For 6 crystals of space group Fm-3m that contain tungsten, the lattice parameter a and density were obtained from mBEEF calculations carried out in VASP, and the results are compiled below.

| crystal | a (Å) | density (g/cm³) |
|---|---|---|
| Au7W | 8.114 | 19.427 |
| Rh7W | 7.588 | 13.748 |
| Cu7W | 7.290 | 10.778 |
| W3Mo | 6.272 | 17.434 |
| TiW3 | 6.262 | 16.216 |
| VW3 | 6.191 | 16.862 |

Within this table, the density shows no systematic dependence on the lattice parameter a. The upper end of the lattice parameter a range is occupied by Au7W (8.114 Å) and the lower end by VW3 (6.191 Å).